Birefringence and transverse speed of sound for a set of crystals that contain phosphorus

The table below lists the birefringence and transverse speed of sound of 6 crystals that contain phosphorus. All values were calculated with PBEsol in the unnamed plane-wave code.

```
crystal   structure  birefringence, extraordinary less ordinary index  transverse speed of sound (km/s)
SiBPN4           R3                                            −0.011                               5.9
Zn2GaPN4        I-4                                            −0.014                               4.3
Al4AsP3       P-43m                                             0.000                               4.0
Al3As2P        P3m1                                             0.000                               3.6
Al4As3P       P-43m                                             0.000                               3.5
GaPO4           I-4                                             0.013                               2.5
```

At the two ends of the range in birefringence are GaPO4, with 0.013, and Zn2GaPN4, with -0.014. In most cases, a higher birefringence goes together with a lower transverse speed of sound. A comparison of SiBPN4 with Zn2GaPN4 runs against this tendency: SiBPN4 has a higher birefringence (-0.011 against -0.014), and yet its transverse speed of sound, 5.9 km/s, is higher than the 4.3 km/s of Zn2GaPN4.